# Computed Grüneisen parameter and minimum direct gap of crystals with the rock-salt structure

Here we gather the calculated Grüneisen parameter and minimum direct gap of 10 crystals with the rock-salt structure. Every value was obtained with PBEsol using Quantum ESPRESSO.

| crystal | Grüneisen parameter at 300 K | minimum direct gap (eV) |
|---|---|---|
| LiCl | 1.9 | 6.35 |
| LiI | 2.1 | 4.35 |
| LiF | 1.7 | 9.14 |
| LiBr | 1.9 | 4.99 |
| TlBr | 1.8 | 1.81 |
| BaSe | 1.5 | 2.03 |
| NaCl | 1.6 | 4.99 |
| BaO | 1.9 | 1.88 |
| KBr | 1.6 | 4.36 |
| CsBr | 1.6 | 4.34 |

Of all the crystals in the table, LiF has the largest minimum direct gap, at 9.14 eV, whereas TlBr has the smallest minimum direct gap, at 1.81 eV. The minimum direct gap does not appear to follow the Grüneisen parameter in any clear way for these crystals.